## Formation energy and lattice parameter a of crystals of space group Immm that contain mercury

The following table covers 7 crystals of space group Immm that contain mercury. Their formation energy and lattice parameter a are not measured values but results of PBE calculations that I carried out with VASP. The column of mean atomic masses is derived from the formulas alone.

```
crystal      formation energy (eV/atom)  mean atomic mass (u)  a (Å)
Mg2HgO3                          -1.742                  49.5  3.170
Hg5SeS4                           0.038                 121.0  3.929
HgPb2S3                          -0.328                 118.5  4.119
HgPb2Se3                         -0.372                 142.0  4.293
HgPb2TeSe2                       -0.322                 150.1  4.449
HgPb2Te3                         -0.245                 166.3  4.579
Ba3Mn4InHg6                      -0.013                 139.3  4.812
```

At 4.812 Å, the lattice parameter a of Ba3Mn4InHg6 is the largest in the set. The smallest lattice parameter a belongs to Mg2HgO3, with 3.170 Å. The table shows a general trend of higher mean atomic masses in crystals with larger lattice parameters a. The tendency does not hold for Ba3Mn4InHg6 and HgPb2TeSe2. The lattice parameter a is 4.812 Å for Ba3Mn4InHg6 and 4.449 Å for HgPb2TeSe2, so it is larger for Ba3Mn4InHg6, whereas the mean atomic mass of Ba3Mn4InHg6 (139.3 u) is lower than that of HgPb2TeSe2 (150.1 u). For HgPb2S3 4.119 Å, HgPb2Se3 4.293 Å, HgPb2Te3 4.579 Å, which varies only one element down a group of the periodic table, the lattice parameter a rises from each member to the next.